# Minimum direct gaps across a set of crystals that contain silicon

The table gives calculated values of the minimum direct gaps for 12 crystals that contain silicon. The calculations were done in VASP 6.6.1 with G0W0@HSE06. A separate method, r2SCAN, was used to relax the crystal structures before these calculations were made. The mean atomic mass does not come from the calculations, since it is fixed by the chemical formula.

<table>
<tr><th>crystal</th><th>mean atomic mass (u)</th><th>minimum direct gap (eV)</th></tr>
<tr><td>WSi2 (P6_222)</td><td>80.0</td><td>0.92</td></tr>
<tr><td>SiC (P6_3mc)</td><td>20.0</td><td>4.77</td></tr>
<tr><td>SiGe (P6_3mc)</td><td>50.4</td><td>1.61</td></tr>
<tr><td>SiGe (zinc blende)</td><td>50.4</td><td>2.92</td></tr>
<tr><td>Si3Ge (R3m)</td><td>39.2</td><td>2.09</td></tr>
<tr><td>SiC (P4_2/mnm)</td><td>20.0</td><td>4.14</td></tr>
<tr><td>SiGe (P-6m2)</td><td>50.4</td><td>1.41</td></tr>
<tr><td>MoSi2 (P6_222)</td><td>50.7</td><td>0.89</td></tr>
<tr><td>SiSn (P6_3mc)</td><td>73.4</td><td>1.04</td></tr>
<tr><td>Si2PN3 (P2_1)</td><td>21.5</td><td>3.76</td></tr>
<tr><td>CrSi2 (P6_222)</td><td>36.1</td><td>1.07</td></tr>
<tr><td>SiGe (P-3m1)</td><td>50.4</td><td>1.09</td></tr>
</table>

The minimum direct gap ranges from 0.89 eV for MoSi2 up to 4.77 eV for SiC (P6_3mc). As a rough trend, the mean atomic mass is lower for crystals whose minimum direct gap is larger. SiGe (zinc blende) departs from this tendency: its minimum direct gap is larger than that of CrSi2 (2.92 eV against 1.07 eV), yet its mean atomic mass is higher (50.4 u against 36.1 u). The series CrSi2 1.07 eV, MoSi2 0.89 eV, WSi2 0.92 eV changes only one element, which moves down a group of the periodic table. The minimum direct gap does not change in a single direction along it.